## Table of crystals that contain oxygen with band gap and formation energy

Here are 9 crystals that contain oxygen with their band gap and formation energy. These values come from PBEsol calculations run in the unnamed plane-wave code.

| crystal | structure | band gap (eV) | formation energy (eV/atom) |
|---|---|---|---|
| ZrO2 | I4/m | 3.9 | -3.3710 |
| YScGa2O6 | R3 | 3.5 | -2.6993 |
| Gd3GaO6 | R3 | 3.1 | -3.0418 |
| Bi4TeSO4 | Cmmm | 0.2 | -0.9665 |
| Zn5CdTe5O | P3m1 | 0.0 | -0.3846 |
| Zr3O2 | R-3c | 0.0 | -2.2297 |
| WSiO5 | Amm2 | 0.0 | -2.1257 |
| Nb6SiC2O3 | C2 | 0.0 | -0.9711 |
| Zn2SnO3 | P3m1 | 0.0 | -1.2476 |

Of all the entries, ZrO2 has the lowest formation energy (-3.3710 eV/atom), while Zn5CdTe5O has the highest (-0.3846 eV/atom). On the whole, formation energy and band gap move in opposite directions here. Where the formation energy is higher, the band gap is usually smaller. For Bi4TeSO4 and Zr3O2, the formation energy is -0.9665 eV/atom and -2.2297 eV/atom, and the band gap is 0.2 eV and 0.0 eV. Here the crystal with the higher formation energy has the larger band gap, against the tendency.